Crystals that contain tungsten: transverse speed of sound, elastic constant C33 and minimum optical phonon frequency

For 8 crystals that contain tungsten we ran PBEsol calculations in GPAW. The table shows the resulting transverse speed of sound, elastic constant C33 and minimum optical phonon frequency.

| crystal | transverse speed of sound (km/s) | C33 (GPa) | min. optical phonon at Γ (cm⁻¹) |
|---|---|---|---|
| TiAlWC (P-3m1) | 3.8 | 321.32 | 88 |
| WSiC2 (P3m1) | 3.6 | 494.13 | 147 |
| CoWSi2Ge2 (P4/mmm) | 3.3 | 351.09 | 95 |
| WP (I4_1md) | 3.1 | 348.52 | 117 |
| NbWSiC (P3m1) | 3.1 | 458.92 | 160 |
| RuW (WC type) | 2.9 | 619.99 | 122 |
| HfWC (P3m1) | 2.8 | 475.05 | 119 |
| Ta2RuW (P4/mmm) | 2.5 | 449.55 | 101 |

If you compare pairs of crystals, the one with the higher minimum optical phonon frequency mostly also has the higher elastic constant C33. Compare NbWSiC with RuW: NbWSiC has a higher minimum optical phonon frequency (160 cm⁻¹ versus 122 cm⁻¹), and still its elastic constant C33 of 458.92 GPa is lower than the 619.99 GPa of RuW. The highest minimum optical phonon frequency in the table belongs to NbWSiC (160 cm⁻¹). The lowest minimum optical phonon frequency belongs to TiAlWC (88 cm⁻¹).

Keep in mind that not every crystal listed here has necessarily been made. Some are known only from calculations, and these calculations cannot show whether they can be made.